# Calculated maximum zone-centre phonon frequency without LO shift, bulk modulus, Young's modulus and minimum optical phonon frequency of crystals that contain titanium

Using PET-MAD-S 1.6 in UPET 0.3.1, we calculate the maximum zone-centre phonon frequency without LO shift, bulk modulus, Young's modulus and minimum optical phonon frequency for each of 9 crystals that contain titanium. The table shows the values.

```
crystal   structure  max. phonon at Γ, no LO shift (cm⁻¹)  bulk modulus (GPa)  Young's modulus (GPa)  min. optical phonon at Γ (cm⁻¹)
Ti3SeS2          Cm                                   356               118.7                    188                           132.53
ZrTiSiGe         Pm                                   369               125.7                    199                           120.69
TiPdSi2      Pmc2_1                                   444               139.7                    101                            65.20
BaTiS4         C2/c                                   513                33.9                     36                            49.76
ZrTi2N3        Immm                                   553               239.5                    358                           183.09
TiTa5C6        Pmmm                                   620               253.1                    381                            76.06
TiNbSiC         R3m                                   639               172.5                    260                           202.05
ScTiCN          R3m                                   704               220.2                    413                           196.03
TiWO4        Pmn2_1                                   713               230.9                    295                           117.17
```

Crystals with a higher Young's modulus mostly have a higher maximum zone-centre phonon frequency without LO shift as well. Ti3SeS2 and BaTiS4 go against this tendency. The Young's modulus of Ti3SeS2 is higher (188 GPa against 36 GPa), yet its maximum zone-centre phonon frequency without LO shift is lower (356 cm⁻¹ against 513 cm⁻¹). Of all entries, TiWO4 shows the highest maximum zone-centre phonon frequency without LO shift (713 cm⁻¹) and Ti3SeS2 the lowest maximum zone-centre phonon frequency without LO shift (356 cm⁻¹).